The table lists minimum direct gap and effective hole mass for 6 crystals of space group C2/c. I calculated all values with PBEsol in VASP 6.6.1.

```
crystal,minimum direct gap (eV),hole mass (mₑ)
Ca2In2O5,1.035,0.7
LiSbO2,2.018,0.9
Mg2Te3O8,3.401,1.4
Si2GeO6,3.776,2.3
NaCdBO3,2.021,1.5
Sn2TeO5,1.407,1.0
```

Si2GeO6 has the largest minimum direct gap in the table, 3.776 eV. Ca2In2O5 has the smallest, 1.035 eV. Where the minimum direct gap is larger, the effective hole mass is mostly larger as well. LiSbO2 and Sn2TeO5 go against this. LiSbO2 has the larger minimum direct gap (2.018 eV against 1.407 eV), yet its effective hole mass is smaller: 0.9 mₑ against 1.0 mₑ.